A table of point defects in crystals that contain carbon: distance to the site's neighbours, maximum atomic spin moment and gap between filled and empty levels

Here are 14 point defects in crystals that contain carbon, each with its distance to the site's neighbours, maximum atomic spin moment and gap between filled and empty levels as calculated using r2SCAN+rVV10 in the unnamed plane-wave code.

| crystal | crystal structure | defect | mean distance to neighbours (Å) | max. spin moment of an atom (μB) | gap between filled and empty levels (eV) |
|---|---|---|---|---|---|
| MnCN2 | R-3m | Ge-doped, cell of 32 atoms | 1.7809 | 4.4 | 0.000 |
| Sc4C3 | I-43d | Mn-doped, cell of 28 atoms | 2.0069 | 3.1 | 0.000 |
| SiC | P6_3mc | Cr-doped, cell of 48 atoms | 1.9453 | 1.8 | 1.393 |
| CuCSN | R3m | Al-doped, cell of 52 atoms | 1.7254 | 0.5 | 0.463 |
| Al4CO4 | Cmc2_1 | 12.5% Pb | 2.3104 | 0.4 | 0.998 |
| RbCOF3 | P2_1/c | N-doped, cell of 24 atoms | 1.3033 | 0.4 | 1.679 |
| Al4SeC2S | I-4 | Sb-doped, cell of 64 atoms | 2.5771 | 0.2 | 0.202 |
| CaCO3 | R-3c | Cl-doped, cell of 40 atoms | 2.3982 | 0.2 | 2.246 |
| HgCN2 | P2_1/c | Au-doped, cell of 32 atoms | 1.9785 | 0.2 | 0.000 |
| KCSN | Pbcm | O-doped, cell of 32 atoms | 1.2241 | 0.2 | 1.787 |
| Y2CN2O2 | P6_3/mmc | Al-doped, cell of 42 atoms | 1.6931 | 0.1 | 0.000 |
| ZnCN2 | I-42d | Ge-doped, cell of 32 atoms | 1.8537 | 0.1 | 0.543 |
| Y2C3N6 | C2/m | Ge-doped, cell of 33 atoms | 1.7483 | 0.1 | 1.000 |
| C | R-3m | P-doped, cell of 64 atoms | 1.7143 | 0.1 | 0.000 |

In this table, the distance to the site's neighbours does not rise or fall in any consistent way with the gap between filled and empty levels.